## Values of density of states near the Fermi level and distance to the site's neighbours for gold-doped crystals

The 10 gold-doped crystals below are listed with their density of states near the Fermi level and distance to the site's neighbours, computed by HSE06 in the unnamed code.

```
crystal   crystal structure                      defect  DOS within 0.4 eV of the Fermi level (states/eV per atom)  mean distance to neighbours (Å)
SrCu2O3                Cmmm  Au-doped, cell of 36 atoms                                                        0.2                             1.99
CoPtO2                 R-3m  Au-doped, cell of 28 atoms                                                        0.1                             2.11
Ni4W                   I4/m  Au-doped, cell of 30 atoms                                                        0.5                             2.60
Cr3Rh                 Pm-3n  Au-doped, cell of 32 atoms                                                        0.8                             2.65
Ni2Ge              P6_3/mmc  Au-doped, cell of 36 atoms                                                        0.4                             2.68
AlCu3Pt4             I4/mmm  Au-doped, cell of 32 atoms                                                        0.3                             2.72
Ti2Pd                I4/mmm  Au-doped, cell of 27 atoms                                                        0.5                             2.76
TiPt3              P6_3/mmc  Au-doped, cell of 32 atoms                                                        0.3                             2.79
PtMo3                 Pm-3n  Au-doped, cell of 32 atoms                                                        0.8                             2.79
AlPd                  P2_13  Au-doped, cell of 32 atoms                                                        0.2                             2.82
```

Au-doped AlPd has the largest distance to the site's neighbours in the table, 2.82 Å. The smallest is that of Au-doped SrCu2O3, 1.99 Å. No clear relation between distance to the site's neighbours and density of states near the Fermi level appears in this table. The distance to the site's neighbours of Au-doped PtMo3, 2.79 Å, is close to that of Au-doped AlPd, 2.82 Å. Their density of states near the Fermi level differs markedly, 0.8 states/eV per atom against 0.2 states/eV per atom.